Minimum direct gaps of crystals that contain oxygen

For 9 crystals that contain oxygen, we calculated the minimum direct gaps using G0W0@r2SCAN as implemented in VASP 6.6.1, and the results are collected here. The geometries used here come from earlier relaxations with HSE06+D3. We list the mean atomic mass for reference. It follows from the formula.

```
crystal          minimum direct gap (eV)  mean atomic mass (u)
SO2 (Aea2)                          7.66                  21.4
CSO (R3m)                           9.09                  20.0
HC5SIO (P2_1/c)                     3.31                  26.2
H2C4NO (P2_1/c)                     5.73                  10.0
HgO (Pnma)                          3.08                 108.3
FeC5O5 (C2/c)                       6.38                  17.8
RuO4 (C2/c)                         5.65                  33.0
CO2 (rutile)                       11.27                  14.7
CaCl2O4 (Ccce)                      6.05                  25.0
```

Crystals with a larger minimum direct gap tend to have a lower mean atomic mass. Compare SO2 and H2C4NO: the minimum direct gap is larger for SO2 (7.66 eV against 5.73 eV), while the mean atomic mass of SO2 is higher (21.4 u against 10.0 u).